### Computed density, minimum direct gap and mean nearest-neighbour distance of selected crystals of space group R3m

The following table gives calculated density, minimum direct gap and mean nearest-neighbour distance for 14 crystals of space group R3m. The calculations used r2SCAN+SOC and were carried out with the unnamed code. Mean atomic masses are derived from the formulas and do not depend on the calculations.

\begin{tabular}{lrrrr}
\hline
crystal & density (g/cm³) & minimum direct gap (eV) & mean atomic mass (u) & mean nearest-neighbour distance (Å) \\
\hline
AlBN2 & 3.332 & 4.6 & 16.45 & 1.642 \\
ScBN2 & 3.478 & 3.0 & 20.95 & 1.701 \\
Al2O3 & 3.751 & 5.1 & 20.39 & 1.864 \\
Ga2O3 & 6.110 & 2.7 & 37.49 & 1.941 \\
In2O3 & 6.870 & 1.5 & 55.53 & 2.123 \\
Lu2O3 & 9.344 & 3.1 & 79.59 & 2.157 \\
ZnAlPSe & 3.909 & 2.6 & 50.58 & 2.371 \\
Si4Sn & 3.364 & 0.5 & 46.21 & 2.398 \\
Al4SbAsP2 & 3.284 & 1.0 & 45.82 & 2.423 \\
Zn2TeSe & 5.463 & 0.8 & 84.33 & 2.504 \\
ZnAlSbSe & 4.639 & 0.4 & 73.27 & 2.514 \\
ZnPbSeS & 5.621 & 1.5 & 95.90 & 2.515 \\
Mg2TeSe & 3.545 & 2.1 & 63.80 & 2.634 \\
Cd2TeSe & 5.605 & 0.4 & 107.85 & 2.702 \\
\hline
\end{tabular}

Across the table, the mean nearest-neighbour distance mostly rises with the mean atomic mass, though not in every case. The tendency does not hold for In2O3 and Al4SbAsP2. Although the mean atomic mass of In2O3 is higher (55.53 u compared with 45.82 u), its mean nearest-neighbour distance, 2.123 Å, is smaller than that of Al4SbAsP2, 2.423 Å. Along the series Al2O3 1.864 Å, Ga2O3 1.941 Å, In2O3 2.123 Å, in which one element is replaced by the next one down its group, the mean nearest-neighbour distance increases at each step.

Not every crystal listed here has necessarily been made, and calculations of this kind cannot establish whether it can be. Some are known only on paper.